**A table of formation energy, volume per atom and density for crystals that contain tin**

Using UPET with PET-MAD-S 1.6, the formation energy, volume per atom and density were calculated for 16 crystals that contain tin. The table below shows what came out. We should keep in mind that the mean atomic mass is not a calculated result. It is simply read off from the formula.

```
crystal                     mean atomic mass (u)  formation energy (eV/atom)  volume per atom (Å³)  density (g/cm³)
CuAuSn (I4/mmm)                              126                     -0.0415                 18.18           11.548
Cu2HgSnS4 (I-42m)                             72                     -0.4094                 21.35            5.588
AgSn (P4mm)                                  113                      0.1323                 21.81            8.627
MgGeSn2N4 (I-4)                               49                     -0.0709                 14.20            5.705
SiGe2Sn (Cm)                                  73                      0.0613                 25.00            4.849
Ge2SnPb5C4 (P3m1)                            112                      1.0356                 22.19            8.407
LiInSn (half-Heusler)                         80                     -0.3078                 24.95            5.336
Sn2Pb2TeSe2S (P4/mmm)                        121                     -0.4795                 29.31            6.865
Si4GeSn (C222_1)                              51                      0.0848                 22.78            3.689
SnPb3Se4 (C2/m)                              132                     -0.6168                 29.09            7.537
Au3PdSn2 (C2/m)                              156                     -0.0891                 20.44           12.653
Zn3Sn2PbAs2P4 (I2_12_12_1)                    76                     -0.2113                 23.95            5.284
Si5Sn3Pb6 (R3m)                              124                      0.3289                 31.90            6.469
IrSnSe (P2_1/c)                              130                     -0.4206                 20.35           10.607
Sn5PbSe6 (C2/m)                              106                     -0.4619                 27.80            6.345
MgSn2As2 (R-3m)                               82                     -0.2606                 24.20            5.649
```

Of all the crystals in the table, Ge2SnPb5C4 has the highest formation energy, at 1.0356 eV/atom, and SnPb3Se4 has the lowest formation energy, at -0.6168 eV/atom. If we compare the volume per atom with the formation energy, no clear pattern appears. Knowing one of them here does not tell us much about the other.

AgSn and Ge2SnPb5C4 have nearly the same volume per atom, 21.81 Å³ and 22.19 Å³, but their formation energy differs clearly: 0.1323 eV/atom against 1.0356 eV/atom. We can split the table into two groups. The 4 crystals that contain selenium have an average formation energy of -0.4947 eV/atom, and the other crystals average 0.0210 eV/atom.